## Table of change in volume per atom, distance to the site's neighbours and substitution energy for point defects in crystals that contain carbon

The following table gives the change in volume per atom, distance to the site's neighbours and substitution energy for 11 point defects in crystals that contain carbon. The values are results of r2SCAN calculations run in VASP.

```
crystal	crystal structure	defect	change in volume (%)	mean distance to neighbours (Å)	substitution energy (eV)
TaNb2C3	P-3m1	W-doped, cell of 24 atoms	-0.71	2.2172	1.84
Zr3HfCN3	P3m1	B-doped, cell of 32 atoms	0.75	2.3262	1.50
CaC2	C2/c	P-doped, cell of 24 atoms	1.59	1.6103	1.24
ZrSiC2	R3m	Al-doped, cell of 28 atoms	1.01	2.1146	0.67
V2AlC	P6_3/mmc	Zn-doped, cell of 32 atoms	0.04	2.8038	0.64
Nb2AsC	P6_3/mmc	P-doped, cell of 32 atoms	-0.62	2.6189	-0.45
Nb2InC	P6_3/mmc	N-doped, cell of 32 atoms	-0.40	2.1841	-0.65
YC2	I4/mmm	N-doped, cell of 24 atoms	-0.81	1.3050	-1.03
WSiC2	R3m	N-doped, cell of 28 atoms	-0.68	1.9871	-1.71
Y2CS	R-3m	P-doped, cell of 28 atoms	2.23	2.7154	-2.22
TiSiC2	R3m	N-doped, cell of 28 atoms	-0.67	1.9495	-2.41
```

For the crystals considered here, the distance to the site's neighbours and the substitution energy vary largely independently of each other. The crystals W-doped TaNb2C3 and N-doped TiSiC2 mark the two ends of the range in substitution energy, with 1.84 eV and −2.41 eV, respectively.

The defect energies are given for neutral defects, with atoms exchanged with the pure elements.